Below are the density of states near the Fermi level and net spin moment per atom of 10 crystals that contain iron, all computed with r2SCAN+rVV10 using the unnamed code. The geometries used here were relaxed with PBE beforehand.

| crystal | DOS within 0.2 eV of the Fermi level (states/eV per atom) | net moment per atom (μB) |
|---|---|---|
| Fe3Co2Ni (P-3m1) | 1.120 | 2.27 |
| FeCoNi (P3m1) | 0.950 | 1.79 |
| Fe4Co3Ni (P4/mmm) | 0.723 | 2.31 |
| Fe3RuN (C2) | 0.717 | 1.59 |
| FeNi3 (Pmmn) | 0.698 | 1.29 |
| Fe2CoNi (Cm) | 0.682 | 2.04 |
| MnFeNi (I4mm) | 0.559 | 2.23 |
| LaYFe2O6 (P4/mmm) | 0.305 | 0.76 |
| SrFe2SnO6 (P4/mmm) | 0.270 | 0.77 |
| FeSnBi2O6 (Cm) | 0.124 | 0.40 |

At 2.31 μB, the net spin moment per atom of Fe4Co3Ni is the largest in the table. At 0.40 μB, that of FeSnBi2O6 is the smallest. Density of states near the Fermi level and net spin moment per atom mostly rise together: a higher density of states near the Fermi level usually means a larger net spin moment per atom. Fe3RuN goes against this: its density of states near the Fermi level is higher than that of MnFeNi (0.717 states/eV per atom against 0.559 states/eV per atom), yet its net spin moment per atom is smaller (1.59 μB against 2.23 μB).